Table of elastic constant C33 and maximum zone-centre phonon frequency without LO shift for crystals that contain vanadium

The table lists the elastic constant C33 and maximum zone-centre phonon frequency without LO shift of 10 crystals that contain vanadium. All values were calculated with SevenNet-l3i5 in SevenNet.

\begin{tabular}{lrrr}
\hline
crystal & structure & C33 (GPa) & max. phonon at Γ, no LO shift (cm⁻¹) \\
\hline
VAl2Ge & P4/mmm & 143 & 305.2 \\
VMn2 & P6\_3/mmc & 337 & 416.8 \\
VCoNiSi6 & I4mm & 189 & 435.7 \\
Li3VTe3S & R3m & 22 & 471.0 \\
Ta2VN3 & R32 & 630 & 472.1 \\
VCrN2 & P4/mmm & 499 & 511.7 \\
HfVCN & P4/mmm & 646 & 613.9 \\
HfV3N4 & P4/mmm & 724 & 634.0 \\
Hf2VC3 & P-3m1 & 438 & 642.4 \\
V4CrN5 & I4/m & 528 & 686.8 \\
\hline
\end{tabular}

No crystal in the table exceeds the elastic constant C33 of HfV3N4, which is 724 GPa. None falls below that of Li3VTe3S, which is 22 GPa. In most pairs of crystals, the one with the higher elastic constant C33 also has the higher maximum zone-centre phonon frequency without LO shift. Ta2VN3 and Hf2VC3 go against this tendency. Ta2VN3 has the higher elastic constant C33, 630 GPa against 438 GPa. Yet its maximum zone-centre phonon frequency without LO shift is lower, 472.1 cm⁻¹ against 642.4 cm⁻¹. Split the table into the 5 crystals that contain nitrogen and the others. The mean elastic constant C33 is 605 GPa in the first group. It is 226 GPa in the second.